For each of 8 films with (110) faces, the table gives surface energy and mean nearest-neighbour distance. Values are results of EAM calculations carried out with LAMMPS.

```
crystal     crystal structure    film  surface energy (J/m²)  mean nearest-neighbour distance (Å)
Al(110)                   fcc   4.3 Å                  1.055                               2.8638
Au(110)                   fcc   8.7 Å                  0.976                               2.7247
W(110)                    bcc   4.5 Å                  2.287                               2.6578
AlCo(110)           CsCl type  10.0 Å                  2.837                               2.4021
Co(110)                   fcc  10.0 Å                  2.593                               2.4479
ZrAg(110)              P4/nmm   4.9 Å                  1.332                               2.8669
WMo(110)            CsCl type  11.1 Å                  2.388                               2.7175
TiTa3(110)              Fm-3m   4.7 Å                  1.780                               2.7535
```

The surface energy and the mean nearest-neighbour distance broadly move in opposite directions: a higher surface energy usually comes with a smaller mean nearest-neighbour distance. ZrAg(110) and Au(110) do not follow this tendency. ZrAg(110) has the higher surface energy (1.332 J/m² against 0.976 J/m²), but its mean nearest-neighbour distance (2.8669 Å) is larger than that of Au(110) (2.7247 Å).